## Calculated electron affinity, band gap and ionisation energy of films with (001) faces that contain oxygen

Given below are electron affinity, band gap and ionisation energy of 18 films with (001) faces that contain oxygen, as calculated with LAK using VASP. The crystal structures had been relaxed with a different method, PBEsol, before these calculations.

```
crystal,crystal structure,film,electron affinity (eV),band gap (eV),ionisation energy (eV)
GeO2(001),I4_1/amd,11.4 Å,6.37,0.532,6.90
CdSnO3(001),C2/m,21.1 Å,5.82,1.448,7.27
Ge2SnO6(001),C2/c,10.6 Å,5.71,1.868,7.58
AgO(001),I4_1/a,11.5 Å,5.64,0.433,6.07
Ti5Se2O8(001),–,"12 Å, Se at the surface",5.64,0.770,6.41
Ge3Sn3Se4O8(001),–,"8 Å, Se at the surface",5.09,0.545,5.63
TiO2(001),–,"12 Å, O at the surface",4.63,1.876,6.51
TiGe2O6(001),C2,17.3 Å,4.45,4.334,8.78
BiAsO4(001),I4_1/a,11.6 Å,4.34,3.276,7.62
SiGeO4(001),P2_1/c,9.4 Å,4.14,3.468,7.61
SiO2(001),rutile,9.4 Å,3.76,3.335,7.09
ZrO2(001),P2_1/c,10.4 Å,3.46,3.963,7.42
KSbO2(001),C2/c,11.5 Å,2.31,2.312,4.63
HfO2(001),rutile,4.8 Å,2.29,2.834,5.12
CsSbO2(001),C2/c,9.4 Å,1.78,2.772,4.55
ZrHfO4(001),P2_1,10.5 Å,1.50,2.546,4.04
BaO(001),rock salt,16.8 Å,0.90,2.381,3.28
SrCO3(001),Pnma,12.6 Å,0.40,4.428,4.82
```

A larger band gap mostly goes with a smaller electron affinity here. Against this trend, the electron affinity of TiGe2O6(001) (4.45 eV) is larger than that of BaO(001) (0.90 eV), even though the band gap of TiGe2O6(001) (4.334 eV) is larger than that of BaO(001) (2.381 eV). At 6.37 eV, the electron affinity of GeO2(001) is the largest in the table. The smallest is that of SrCO3(001), at 0.40 eV. The 3 crystals that contain tin have a mean electron affinity of 5.54 eV, the others a mean of 3.44 eV.